Mean nearest-neighbour distance and transverse speed of sound of crystals of space group R-3m

In this example, 10 crystals of space group R-3m are compared. Their mean nearest-neighbour distance and transverse speed of sound were calculated with MACE-MPA-0, using MACE.

```
crystal     mean nearest-neighbour distance (Å)  transverse speed of sound (km/s)
CaLi4ZnSn2                                2.803                              1.62
Sn5Te2Se3                                 3.066                              1.83
FeNi2Pt2                                  2.558                              2.16
Ni3Ag2                                    2.551                              2.19
NiCu5O8                                   1.946                              2.54
CoNiSi2Ge2                                2.363                              2.84
ScGaCu2O4                                 1.918                              2.98
MgZr4O8                                   2.157                              3.00
Zr5SnN8                                   2.139                              3.07
Ti3Cd2O8                                  2.002                              3.13
```

In general, the transverse speed of sound tends to be lower where the mean nearest-neighbour distance is larger. This is a tendency, not a strict rule. The trend does not hold everywhere. Compared with NiCu5O8, MgZr4O8 has a larger mean nearest-neighbour distance (2.157 Å against 1.946 Å), but its transverse speed of sound is higher (3.00 km/s against 2.54 km/s).

Another exception is seen when Zr5SnN8 is compared with ScGaCu2O4. Although the mean nearest-neighbour distance of Zr5SnN8 is larger (2.139 Å versus 1.918 Å), the transverse speed of sound of Zr5SnN8 is higher, with 3.07 km/s against 2.98 km/s. The largest mean nearest-neighbour distance in the table is found for Sn5Te2Se3 (3.066 Å), and the smallest mean nearest-neighbour distance for ScGaCu2O4 (1.918 Å).